Calculations with PET-OMAD-S in UPET 0.3.1 give the elastic constant C13 and elastic constant C11 of 17 crystals of four elements. The table collects the results. The column for mean atomic mass is taken from the formula alone, not from the calculations.

| crystal | mean atomic mass (u) | C13 (GPa) | C11 (GPa) |
|---|---|---|---|
| YSc2InN4 (I-4m2) | 43.7 | 109 | 325.7 |
| Hf4TiTa5Si6 (P3) | 114.7 | 74 | 298.4 |
| Mg2ZnCd2Te5 (R3m) | 97.7 | 26 | 59.8 |
| CuAgAuSn (P3m1) | 121.8 | 78 | 91.7 |
| Zn2WGeO6 (R3) | 48.3 | 73 | 184.0 |
| Ca4Li2PbBi (R-3m) | 73.8 | 11 | 57.6 |
| Mg2CdHgTe4 (P3m1) | 109.0 | 26 | 54.3 |
| GaIn2Te2Se (P3m1) | 105.6 | 36 | 73.4 |
| Al5GaSb2As4 (P3m1) | 62.3 | 32 | 106.8 |
| NbGaGeC (R3m) | 61.8 | 105 | 128.3 |
| CdRuSbP (R3m) | 91.6 | 42 | 64.7 |
| Ca6P3Br2Cl (P31m) | 44.1 | 23 | 61.9 |
| Ga2InAs2N (P3m1) | 69.7 | 47 | 88.9 |
| HgPbTeS (R3m) | 141.9 | 40 | 70.8 |
| Al2GaInP4 (R3m) | 45.3 | 42 | 134.0 |
| GaIn2SbAs4 (I-4) | 90.1 | 44 | 52.9 |
| Hf2Si4Ge3C3 (P3m1) | 60.3 | 97 | 150.0 |

On the whole, the elastic constant C11 is higher where the elastic constant C13 is higher. This is a tendency, not a law. Not every pair follows this. GaIn2SbAs4 has an elastic constant C13 of 44 GPa, and Al5GaSb2As4 one of 32 GPa. The elastic constant C11 of GaIn2SbAs4 is lower, however, at 52.9 GPa compared with 106.8 GPa.